### Notes on band gap, electron affinity and ionisation energy of films that contain carbon

I ran PBEsol calculations in VASP for 9 films that contain carbon and collected their band gap, electron affinity and ionisation energy in the table below.

```
crystal             crystal structure                     film  band gap (eV)  electron affinity (eV)  ionisation energy (eV)
KLaC2O6(010)                     C2/m                    7.6 Å          3.611                   2.978                    6.59
Sr2CN2Cl2(100)                   C2/m                    4.8 Å          3.589                   1.641                    5.23
LiC(010)                         Immm                    7.2 Å          2.513                   3.660                    6.17
ScAl5SeC3S2(10-10)                  –  10 Å, Sc at the surface          1.531                   1.899                    3.43
Ge5C(100)                       I-4m2          3.7 Å, H-capped          0.533                   3.706                    4.24
Ga3InC3(11-20)                  P-6m2                    3.4 Å          0.434                   4.235                    4.67
SiGe5C2(11-20)                   P3m1                    7.2 Å          0.334                   4.356                    4.69
KNaPtC2(11-20)                      –  10 Å, Na at the surface          0.272                   3.000                    3.27
GeSn2C(11-20)                     R3m                    7.8 Å          0.156                   4.130                    4.29
```

The ionisation energy ranges from 3.27 eV for KNaPtC2(11-20) to 6.59 eV for KLaC2O6(010). Sorting by band gap roughly sorts by ionisation energy too, since larger band gaps tend to come with higher ionisation energies. I note ScAl5SeC3S2(10-10) against SiGe5C2(11-20) as an exception: the band gap is 1.531 eV vs. 0.334 eV, so the band gap of ScAl5SeC3S2(10-10) is larger, while its ionisation energy, 3.43 eV, is lower than the 4.69 eV I get for SiGe5C2(11-20). Similar band gap does not mean similar ionisation energy here: KLaC2O6(010) (3.611 eV, 6.59 eV) and Sr2CN2Cl2(100) (3.589 eV, 5.23 eV).